The table below lists the Grüneisen parameter, elastic constant C12 and density of 9 crystals that contain aluminium, calculated with PET-OMAD-S in UPET 0.3.1.

\begin{tabular}{lrrrr}
\hline
crystal & structure & Grüneisen parameter at 300 K & C12 (GPa) & density (g/cm³) \\
\hline
Al2BAsP2 & I-4m2 & 0.607 & 48 & 3.1 \\
AlCuRu & half-Heusler & 2.077 & 152 & 7.2 \\
ZnAl2Te4 & I-4 & 0.703 & 22 & 5.0 \\
AlAgO2 & P6\_3/mmc & 1.323 & 83 & 6.3 \\
GaAlN2 & R-3m & 1.809 & 134 & 5.8 \\
Al2InAs3 & P3m1 & 0.463 & 42 & 4.4 \\
InAlN2 & I-42d & 0.623 & 137 & 5.5 \\
NbAl & I4\_1/amd & 1.773 & 146 & 6.0 \\
YAlAg2 & Heusler & 2.390 & 78 & 7.2 \\
\hline
\end{tabular}

The Grüneisen parameter and the density show a broad tendency to go together. Crystals with a larger Grüneisen parameter mostly also have a higher density. Against this tendency, GaAlN2 has a larger Grüneisen parameter than AlAgO2 (1.809 and 1.323) but a lower density (5.8 g/cm³ and 6.3 g/cm³). The Grüneisen parameter ranges from 0.463 for Al2InAs3 to 2.390 for YAlAg2.